### Density, volume per atom and density of states near the Fermi level of crystals that contain gallium

Calculations with PBE in GPAW 26.7.0 give the density, volume per atom and density of states near the Fermi level of the 14 crystals that contain gallium shown in the table. Note on the columns: the mean atomic mass is obtained from the formula, not from the calculations.

```
crystal            density (g/cm³)  volume per atom (Å³)  DOS within 0.2 eV of the Fermi level (states/eV per atom)  mean atomic mass (u)
Al3Ga (C2/m)                   3.7                  17.0                                                        0.4                 37.67
Ga2InSbP2 (P3m1)               4.7                  25.8                                                        0.1                 73.00
NaGaTeSe (P4/mmm)              5.0                  24.8                                                        0.7                 74.82
GaIn2S3 (Immm)                 5.0                  21.7                                                        0.3                 65.92
GaBAs2 (P3m1)                  5.1                  18.7                                                        0.0                 57.59
GaInP2 (R-3m)                  5.3                  19.2                                                        0.6                 61.62
Ga3Ge2 (P4/mbm)                5.8                  20.1                                                        0.5                 70.89
NbGaGeC (P3m1)                 5.9                  17.5                                                        0.5                 61.82
Ga4Ni (I4/mmm)                 6.4                  17.5                                                        0.4                 67.52
MnGaNiSn (F-43m)               7.7                  16.2                                                        0.5                 75.52
NbGa3 (I4/mmm)                 7.8                  16.1                                                        0.2                 75.52
Mg2GaPt (F-43m)                7.8                  16.6                                                        0.3                 78.35
GaCo (CsCl type)               8.8                  12.1                                                        0.6                 64.33
AlGaMo6 (Pm-3)                 9.1                  15.3                                                        0.5                 84.05
```

The density ranges from 3.7 g/cm³ for Al3Ga to 9.1 g/cm³ for AlGaMo6. Crystals with a higher density tend to have a smaller volume per atom. Compare Ga3Ge2 and Al3Ga: the density is 5.8 g/cm³ for Ga3Ge2 and 3.7 g/cm³ for Al3Ga, so Ga3Ge2 has the higher density. Its volume per atom, however, is larger: 20.1 Å³ against 17.0 Å³. Ga3Ge2 is denser than Al3Ga even though its atoms take up more room. The reason is the mean atomic mass, 70.89 u for Ga3Ge2 and 37.67 u for Al3Ga. Since density is mass over volume per atom, the heavier atoms decide the comparison. Split the table into the 3 crystals that contain indium and the rest. The mean density is 5.0 g/cm³ for the first group and 6.6 g/cm³ for the second. Although the density of NaGaTeSe (5.0 g/cm³) nearly equals that of GaBAs2 (5.1 g/cm³), the volume per atom differs clearly, 24.8 Å³ for NaGaTeSe and 18.7 Å³ for GaBAs2.